On the degree of spin polarisation near the Fermi level, density of states near the Fermi level and maximum atomic spin moment of crystals that contain arsenic

Calculations with VASP 6.6.1 at the SCAN level furnish the degree of spin polarisation near the Fermi level, density of states near the Fermi level and maximum atomic spin moment of the 7 crystals that contain arsenic collected in the following table. The calculations start from structures that had been relaxed with PBE.

| crystal | degree of spin polarisation (%) | DOS within 0.2 eV of the Fermi level (states/eV per atom) | max. spin moment of an atom (μB) |
|---|---|---|---|
| FeAs (NiAs type) | 49 | 0.984 | 2.0 |
| FeRhBiAs (P3m1) | 20 | 0.695 | 2.7 |
| Fe6SnAs (P-6m2) | 30 | 0.550 | 2.7 |
| CrAs (Pnma) | 59 | 0.503 | 3.2 |
| CrAs (NiAs type) | 68 | 0.469 | 3.2 |
| MnAs (NiAs type) | 4 | 0.435 | 3.6 |
| MnRhBiAs (P3m1) | 46 | 0.343 | 4.0 |

No crystal in the table exceeds FeAs in density of states near the Fermi level (0.984 states/eV per atom), and none falls below MnRhBiAs (0.343 states/eV per atom). A higher density of states near the Fermi level tends to go with a smaller maximum atomic spin moment in this table.